Using GPAW 26.7.0 with r2SCAN, the minimum direct gap and mean nearest-neighbour distance were computed for 10 crystals of space group Fd-3m. The table below summarises the results.

```
crystal,minimum direct gap (eV),mean nearest-neighbour distance (Å)
GeO2,3.4,1.72
TiO2,3.8,1.81
NaTaO3,3.6,2.11
Sn2Bi2O7,3.5,2.13
KAlO2,3.7,2.13
AlTlO2,2.8,2.13
RbAlO2,4.2,2.14
TaTlO3,1.4,2.15
CsAlO2,5.3,2.17
SnSe2,0.8,2.72
```

Across these crystals, the minimum direct gap varied without any evident pattern with respect to the mean nearest-neighbour distance.